This table lists the shear modulus and elastic constant C13 of 9 crystals of space group I4/mmm, calculated with PET-MAD-S 1.6 in UPET.

```json
[
  {"crystal": "Sc3AlN4", "shear modulus (GPa)": 170.0, "C13 (GPa)": 113.3},
  {"crystal": "NbAl3", "shear modulus (GPa)": 94.9, "C13 (GPa)": 53.8},
  {"crystal": "Ta3NbRu4", "shear modulus (GPa)": 50.1, "C13 (GPa)": 169.7},
  {"crystal": "Ti3Pd2", "shear modulus (GPa)": 49.6, "C13 (GPa)": 112.0},
  {"crystal": "Ag3Pt", "shear modulus (GPa)": 33.8, "C13 (GPa)": 102.2},
  {"crystal": "Ba3NiO4", "shear modulus (GPa)": 32.9, "C13 (GPa)": 39.1},
  {"crystal": "K2MgF4", "shear modulus (GPa)": 30.7, "C13 (GPa)": 28.6},
  {"crystal": "Ba3PtO4", "shear modulus (GPa)": 29.4, "C13 (GPa)": 28.4},
  {"crystal": "Ba3PdO4", "shear modulus (GPa)": 26.9, "C13 (GPa)": 28.2}
]
```

The elastic constant C13 and the shear modulus mostly move together, so a higher elastic constant C13 usually means a higher shear modulus. Compare Ti3Pd2 with NbAl3. Although the elastic constant C13 of Ti3Pd2 is higher (112.0 GPa against 53.8 GPa), its shear modulus is lower, at 49.6 GPa against 94.9 GPa. The mean shear modulus is 29.7 GPa across the 3 crystals that contain oxygen, compared with 71.5 GPa across the others.